Calculated density of states near the Fermi level and work function of films with (100) faces that contain silicon

The table below lists the density of states near the Fermi level and work function of 11 films with (100) faces that contain silicon, all calculated with LDA in GPAW 26.7.0. Structural relaxation was carried out earlier with PBE and not repeated for these calculations.

```
crystal	crystal structure	film	DOS within 0.2 eV of the Fermi level (states/eV per atom)	work function (eV)
Pt2SiGe(100)	Pmn2_1	5.5 Å	0.46	5.09
TiCoSi(100)	Pnma	12.2 Å	0.96	5.01
PdPtSiGe(100)	Pmn2_1	7.2 Å	0.40	4.93
TaIrSi2(100)	Pmn2_1	6.2 Å	0.65	4.89
TiPtSi2(100)	Pmn2_1	6.1 Å	0.63	4.83
Pd2SiGe(100)	Pmn2_1	5.2 Å	0.37	4.82
NbSiAs(100)	P4/nmm	8.8 Å	0.52	4.76
TaWSi4(100)	Cmmm	4.6 Å	0.86	4.69
HfTiSi2Ge2(100)	C2	8.8 Å	0.52	4.34
TiSi(100)	Cmmm	5.5 Å	0.97	4.18
SrZnPdSi2(100)	I-4m2	6.4 Å	0.42	4.06
```

For the work function, the extremes are Pt2SiGe(100) (5.09 eV) and SrZnPdSi2(100) (4.06 eV), the former being the largest and the latter the smallest. We find no clear pattern linking the density of states near the Fermi level to the work function in this set. Averaged over the 3 crystals that contain platinum, the work function is 4.95 eV. For the remaining crystals it is 4.59 eV. With work functions of 4.93 eV and 4.89 eV, PdPtSiGe(100) and TaIrSi2(100) are close in this respect, yet the density of states near the Fermi level is 0.40 states/eV per atom for the one and 0.65 states/eV per atom for the other.